# Maximum shift of a host atom and outward shift of the neighbours of point defects in crystals that contain tin

This table covers 16 point defects in crystals that contain tin. Their maximum shift of a host atom and outward shift of the neighbours were calculated with PBEsol using the unnamed plane-wave code.

| crystal | crystal structure | defect | max. shift of a host atom (Å) | mean outward shift of neighbours (Å) |
|---|---|---|---|---|
| Sn3Se5S | – | Se vacancy (site 2 of 5), sheet, cell of 26 atoms | 0.3 | 0.206 |
| SiGeSn2 | P3m1 | Sn-on-Ge antisite (next to 1 Si and 3 Sn), cell of 32 atoms | 0.2 | 0.116 |
| Ba2TiSnO6 | Amm2 | Ba vacancy, cell of 29 atoms | 0.1 | 0.068 |
| Sc2Au2GeSn | P-4m2 | Sc vacancy (site 1 of 2), cell of 23 atoms | 0.1 | -0.003 |
| La2ZnPd2Sn | Pc | Pd-on-Sn antisite, cell of 24 atoms | 0.2 | -0.008 |
| NiAg2Sn | P4/nmm | Ag-on-Sn antisite, cell of 32 atoms | 0.1 | -0.011 |
| Cu5AgSn2 | Pmm2 | Cu vacancy (site 3 of 3), cell of 31 atoms | 0.3 | -0.015 |
| LiMg14Sn | Amm2 | Li-on-Mg antisite (site 7 of 7), cell of 32 atoms | 0.0 | -0.018 |
| SnC | P6_3mc | C vacancy (site 2 of 2), cell of 31 atoms | 0.1 | -0.064 |
| Sn3Pb3Te2SeS3 | Cm | S vacancy (site 1 of 2), cell of 35 atoms | 0.2 | -0.094 |
| InSnPBr | R3m | P vacancy, cell of 27 atoms | 0.6 | -0.148 |
| Si4GeSn | P-1 | Sn vacancy, cell of 35 atoms | 0.4 | -0.207 |
| Si6Ge3Sn | R3m | Si vacancy (site 4 of 6), cell of 29 atoms | 0.4 | -0.282 |
| Cd3Cu2Sn3O8 | C2 | O vacancy (next to 1 Cu and 1 Sn), cell of 31 atoms | 0.6 | -0.322 |
| Si5Sn3 | P1 | Si vacancy (site 1 of 5), cell of 31 atoms | 0.9 | -0.367 |
| Ge3SnPb2 | I-4m2 | Pb vacancy, cell of 29 atoms | 1.0 | -0.832 |

The Se vacancy in Sn3Se5S shows the largest outward shift of the neighbours in the table (0.206 Å), while the Pb vacancy in Ge3SnPb2 shows the smallest (-0.832 Å). The maximum shift of a host atom and the outward shift of the neighbours mostly move in opposite directions in this table. Compared with the Li-on-Mg antisite in LiMg14Sn, the Se vacancy in Sn3Se5S has a larger maximum shift of a host atom, 0.3 Å against 0.0 Å. Even so, its outward shift of the neighbours of 0.206 Å is larger than that of the Li-on-Mg antisite in LiMg14Sn, -0.018 Å.